### Crystals that contain indium: Young's modulus and bulk modulus

For 12 crystals that contain indium we calculated Young's modulus and bulk modulus with PBE, using Quantum ESPRESSO, and collected the results in the table.

| crystal | Young's modulus (GPa) | bulk modulus (GPa) |
|---|---|---|
| Cs2NaInF6 (Fm-3m) | 44 | 32 |
| Sr3In (Fm-3m) | 20 | 17 |
| ScAl2InN4 (Pm) | 191 | 154 |
| InAgO2 (R-3m) | 85 | 109 |
| AlGaIn2As2P2 (Pmm2) | 88 | 62 |
| In2Cd (antifluorite) | 14 | 32 |
| ScGa2InO6 (R3) | 182 | 165 |
| ScIn3O6 (R3) | 167 | 157 |
| AlIn3N4 (P3m1) | 159 | 135 |
| LiInS (P4/mmm) | 44 | 30 |
| YSc2InN4 (Cmmm) | 273 | 177 |
| AlInCu2S4 (P-3m1) | 51 | 67 |

Of all entries, YSc2InN4 has the highest bulk modulus (177 GPa) and Sr3In the lowest bulk modulus (17 GPa). There is a tendency for the bulk modulus to be higher in crystals whose Young's modulus is higher. The tendency does not hold for LiInS and In2Cd. The Young's modulus of LiInS is higher, at 44 GPa against 14 GPa, but its bulk modulus is lower: 30 GPa against 32 GPa. Of the crystals in the table, 4 contain scandium. Their mean bulk modulus is 163 GPa, and that of the others is 60 GPa.